# A look at longitudinal speed of sound, bulk modulus, shear modulus and mean nearest-neighbour distance in crystals that contain cobalt

For 9 crystals that contain cobalt, we calculated the longitudinal speed of sound, bulk modulus, shear modulus and mean nearest-neighbour distance with SevenNet-l3i5, using SevenNet 0.13.0, and gathered the results in the table.

| crystal | structure | longitudinal speed of sound (km/s) | bulk modulus (GPa) | shear modulus (GPa) | mean nearest-neighbour distance (Å) |
|---|---|---|---|---|---|
| TiCo6Si6 | P6/mmm | 7.305 | 212.25 | 88.44 | 2.35 |
| FeCoNiSi6 | Imm2 | 6.710 | 180.35 | 30.70 | 2.31 |
| Al6Co | I4/mmm | 6.427 | 105.54 | 27.59 | 2.66 |
| Zr4CoPt3Si4 | Pm | 5.199 | 177.62 | 60.84 | 2.55 |
| Co6NiPt | P-6m2 | 5.055 | 186.16 | 70.32 | 2.50 |
| TaCo2Cu | P4/mmm | 5.043 | 216.23 | 68.14 | 2.55 |
| CoCu2Pt | R3m | 4.601 | 177.77 | 63.98 | 2.56 |
| FeCoPt6 | P4mm | 4.445 | 244.42 | 87.98 | 2.73 |
| Ba2CoNiSe4 | P4mm | 3.405 | 47.23 | 16.33 | 2.64 |

A larger mean nearest-neighbour distance mostly comes with a lower longitudinal speed of sound. The trend does not hold for Al6Co and TaCo2Cu. With 2.66 Å against 2.55 Å, Al6Co is the one whose mean nearest-neighbour distance is larger, but its longitudinal speed of sound is higher (6.427 km/s against 5.043 km/s). Of all the crystals here, FeCoPt6 has the largest mean nearest-neighbour distance (2.73 Å) and FeCoNiSi6 the smallest (2.31 Å).